## Crystals of four elements: mean nearest-neighbour distance and density

PET-MAD-S 1.6 calculations performed in UPET provide the mean nearest-neighbour distance and density of the 18 crystals of four elements collected here. The mean atomic mass listed in the table is obtained from the formula and does not depend on the calculations.

```
crystal      structure  mean atomic mass (u)  mean nearest-neighbour distance (Å)  density (g/cm³)
LiScN2Cl2       P2_1/c                    25                                1.936            2.048
K2PdBrCl3         Amm2                    53                                2.600            2.913
CsKTeCl6         F-43m                    57                                2.802            3.058
ScAl3B2N6         P3m1                    19                                1.745            3.357
Zn6As3BrCl2       P31m                    64                                2.419            4.280
Rb2Mg2BiSb        P4mm                    92                                3.221            4.382
Mg3HgTe3S         Pmm2                    86                                2.641            4.555
Cu2AgAsS4          I-4                    55                                2.297            4.643
Ga2In3AsP4         R3m                    68                                2.446            4.715
BaCdAsF         P4/nmm                    86                                2.717            6.079
GaCo2CuO4         C2/m                    39                                1.907            6.518
TiTl2CdTe4       I-42m                   135                                2.878            6.838
Ba2ZrPbO6        Fm-3m                    67                                2.276            7.245
TiNb2MoN4         P3m1                    48                                2.178            7.715
HfNbAlC         P6_3mc                    78                                2.374            8.380
AuPtGe7Sn           P1                   102                                2.628            8.794
VWCS               R3m                    70                                2.214            9.235
Ta2VW3C6            Cm                    86                                2.189           13.498
```

The largest mean nearest-neighbour distance in the table belongs to Rb2Mg2BiSb (3.221 Å), the smallest mean nearest-neighbour distance to ScAl3B2N6 (1.745 Å). A higher mean atomic mass is, for most entries, accompanied by a larger mean nearest-neighbour distance. The trend does not hold for Ta2VW3C6 and K2PdBrCl3. Although the mean atomic mass of Ta2VW3C6, 86 u, is higher than that of K2PdBrCl3, 53 u, the mean nearest-neighbour distance of Ta2VW3C6 (2.189 Å) is smaller than that of K2PdBrCl3 (2.600 Å). A further deviation concerns HfNbAlC. Its mean atomic mass is higher than that of CsKTeCl6 (78 u against 57 u), but its mean nearest-neighbour distance is nevertheless smaller, at 2.374 Å compared with 2.802 Å for CsKTeCl6.